The table below lists the minimum optical phonon frequency, volume per atom, bulk modulus and shear modulus of 10 crystals that contain tantalum, all of which I calculated with PET-OMAD-S in UPET.

```
crystal,structure,min. optical phonon at Γ (cm⁻¹),volume per atom (Å³),bulk modulus (GPa),shear modulus (GPa)
TaNbGa6,C2/m,88.7,15.4,128.1,65
Ti2TaSi6,C222,109.6,14.0,151.2,106
TiTaGe2,Pmm2,87.6,16.0,149.4,65
TaNb2Al7Cu,Cm,104.5,15.6,127.8,76
Ta2MoS8,Cmmm,13.8,24.7,93.9,30
TiTa2NbC4,I-4m2,130.8,10.7,281.2,159
TaNb5C6,P-6m2,54.5,11.3,262.4,114
Ta3VC4,P2_1/m,83.7,10.4,293.0,167
TaNbN2,P2/m,-211.0,10.5,305.2,128
TiTaN,P31m,129.8,12.5,225.0,122
```

On the whole, the volume per atom is smaller where the shear modulus is higher. TaNb2Al7Cu has a higher shear modulus than TaNbGa6 (76 GPa against 65 GPa), yet its volume per atom is larger: 15.6 Å³ against 15.4 Å³. The shear modulus ranges from 30 GPa for Ta2MoS8 to 167 GPa for Ta3VC4.

The phonon frequencies below follow the usual convention: an imaginary frequency is printed as a negative number. A single negative value is enough to show that this form of the structure is not stable.